The elastic constant C33, longitudinal speed of sound and elastic constant C11 tabulated here were calculated for 13 crystals that contain chlorine. The calculations used SevenNet-l3i5 and were run in SevenNet.

```
crystal,C33 (GPa),longitudinal speed of sound (km/s),C11 (GPa)
Mg4AsCl5 (P-62m),85.57,4.86,49
Ag2ClF (P4/mmm),75.71,2.95,49
Zn2PCl (P-6m2),71.86,4.29,67
CuCl (wurtzite),71.44,3.91,64
KCuCl2 (P4/mmm),55.35,3.82,43
CdPtCl6 (R-3),48.53,3.12,44
KBe2BCl2O3 (R32),45.35,6.55,157
Cs2LiLuCl6 (R-3m),34.69,2.72,27
Cs2CdCl4 (I4/mmm),29.61,2.51,30
Na2HCl (R-3m),29.10,4.70,45
K5Br4Cl (I4/mmm),29.03,3.06,23
CsKHCl (P4mm),22.27,3.22,30
CsRbClF (P4mm),16.79,2.34,25
```

The highest longitudinal speed of sound in the table belongs to KBe2BCl2O3 (6.55 km/s). The lowest longitudinal speed of sound belongs to CsRbClF (2.34 km/s). On balance, a higher longitudinal speed of sound goes with a higher elastic constant C11 in this set. An exception is KCuCl2 compared with Ag2ClF: although the longitudinal speed of sound of KCuCl2 is higher (3.82 km/s against 2.95 km/s), its elastic constant C11 is lower (43 GPa against 49 GPa). In the same way, although the longitudinal speed of sound of K5Br4Cl (3.06 km/s) is higher than that of Cs2CdCl4 (2.51 km/s), the elastic constant C11 of K5Br4Cl (23 GPa) is lower than that of Cs2CdCl4 (30 GPa). Splitting the table, the 4 entries that contain caesium average 2.70 km/s in longitudinal speed of sound, compared with 4.14 km/s for the others.